Listed below are 8 crystals of space group Cmmm together with their volume per atom and density, as obtained from calculations with PBE in the unnamed code. The mean atomic mass is obtained from the formula of each compound and is therefore not an outcome of the calculations.

```
crystal	volume per atom (Å³)	mean atomic mass (u)	density (g/cm³)
Mg4H	24.7	20	1.32
MgSi2N2	14.8	22	2.44
SrB2	16.5	36	3.66
Si3Ge	16.0	39	4.06
Ti3PdSi	16.2	56	5.70
InP	24.8	73	4.87
Ga2GeTeSe	32.7	84	4.25
Sn3PbS4	25.6	86	5.62
```

- As a rule, though not without exceptions, a larger volume per atom is accompanied by a higher mean atomic mass.
- Against this tendency, Mg4H has a larger volume per atom than Si3Ge (24.7 Å³ and 16.0 Å³) but a lower mean atomic mass (20 u and 39 u).
- Separating out the 3 crystals that contain silicon gives a mean volume per atom of 15.7 Å³ for this subset and 24.9 Å³ for the others.
- With a volume per atom of 24.7 Å³, Mg4H is nearly matched by InP (24.8 Å³) in this respect, yet the mean atomic mass differs markedly, being 20 u for Mg4H and 73 u for InP.